Calculated surface energy, work function and mean nearest-neighbour distance of films that contain silicon

We consider 10 films that contain silicon. Their surface energy, work function and mean nearest-neighbour distance, given in the table, are results of PBEsol calculations carried out in the unnamed plane-wave code.

| crystal | crystal structure | film | surface energy (J/m²) | work function (eV) | mean nearest-neighbour distance (Å) |
|---|---|---|---|---|---|
| AgSi4(100) | Fmmm | 9.8 Å | 0.4 | 4.551 | 2.44 |
| Mg2Si(311) | antifluorite | 17.2 Å | 1.3 | 3.857 | 2.66 |
| CoNiSiGe(001) | P2_1/m | 5.9 Å | 1.9 | 4.358 | 2.26 |
| SiC2(11-20) | P3m1 | 4.4 Å | 2.1 | 4.948 | 1.64 |
| ZrHfSi2(100) | P2_1/c | 12.2 Å | 2.2 | 4.370 | 2.54 |
| NbSi2(11-20) | P6_422 | 8.7 Å | 2.3 | 4.202 | 2.54 |
| SiC4(10-11) | R-3m | 9.5 Å | 2.4 | 5.145 | 1.57 |
| YRu2Si2(100) | I4/mmm | 4.1 Å | 2.4 | 4.442 | 2.46 |
| ZrNi2Si2(100) | I4/mmm | 7.5 Å | 2.5 | 4.644 | 2.34 |
| SiC(11-20) | R-3m | 7.7 Å | 2.6 | 4.903 | 1.68 |

The mean nearest-neighbour distance is largest for Mg2Si(311), which reaches 2.66 Å, and smallest for SiC4(10-11), which has 1.57 Å. In most cases, the crystals whose work function is larger are those whose mean nearest-neighbour distance is smaller. One exception is AgSi4(100). Its work function of 4.551 eV exceeds the 4.358 eV of CoNiSiGe(001), while its mean nearest-neighbour distance, at 2.44 Å, is larger than that of CoNiSiGe(001), at 2.26 Å.